Calculated density, mean nearest-neighbour distance and bulk modulus of crystals of two elements

Using rev-vdW-DF2 in CP2K 2026.2, we obtain the density, mean nearest-neighbour distance and bulk modulus of 11 crystals of two elements. The table below lists the results.

| crystal | structure | density (g/cm³) | mean nearest-neighbour distance (Å) | bulk modulus (GPa) |
|---|---|---|---|---|
| GeO2 | rutile | 5.9 | 1.9063 | 201 |
| WO2 | rutile | 10.8 | 1.9668 | 299 |
| WO2 | fluorite | 12.1 | 2.1246 | 309 |
| NbN | I4_1md | 8.1 | 2.2292 | 319 |
| PtGe2 | Pnnm | 10.2 | 2.5356 | 106 |
| GeSe | Pnma | 5.2 | 2.5969 | 29 |
| SeS3 | Im-3m | 3.9 | 2.6578 | 82 |
| SeS | P4/mmm | 4.6 | 2.7003 | 78 |
| GePb | zinc blende | 6.9 | 2.8018 | 35 |
| Pd3Pb | Cu3Au type | 12.6 | 2.9089 | 131 |
| Rb2O | antifluorite | 4.0 | 2.9402 | 26 |

The table shows a general tendency for the mean nearest-neighbour distance to decrease as the bulk modulus increases, although not in every case. Pd3Pb and GeSe go against this tendency: Pd3Pb has the higher bulk modulus (131 GPa against 29 GPa), yet its mean nearest-neighbour distance is larger (2.9089 Å against 2.5969 Å). NbN has the highest bulk modulus in the table, 319 GPa, and Rb2O has the lowest, 26 GPa.